### Comparison of crystals with the rock-salt structure by lattice parameter a, minimum direct gap and effective hole mass

The table lists lattice parameter a, minimum direct gap and effective hole mass for 6 crystals with the rock-salt structure, calculated with SCAN in VASP 6.6.1. Mean atomic masses come from the chemical formulas, not from the calculations.

| crystal | a (Å) | minimum direct gap (eV) | hole mass (mₑ) | mean atomic mass (u) |
|---|---|---|---|---|
| MgSe | 5.46 | 3.4 | 0.399 | 51.64 |
| NaCl | 5.55 | 6.1 | 1.289 | 29.22 |
| CaSe | 5.93 | 3.5 | 0.433 | 59.52 |
| PbSe | 6.15 | 0.6 | 0.123 | 143.09 |
| PbTe | 6.50 | 0.9 | 0.106 | 167.40 |
| SrTe | 6.70 | 2.9 | 0.380 | 107.61 |

- The effective hole mass ranges from 0.106 mₑ for PbTe to 1.289 mₑ for NaCl.
- Across the table, effective hole masses and mean atomic masses mostly move in opposite directions.
- Compare CaSe with MgSe: the effective hole mass of CaSe is larger at 0.433 mₑ (against 0.399 mₑ), but its mean atomic mass of 59.52 u is higher than the 51.64 u of MgSe.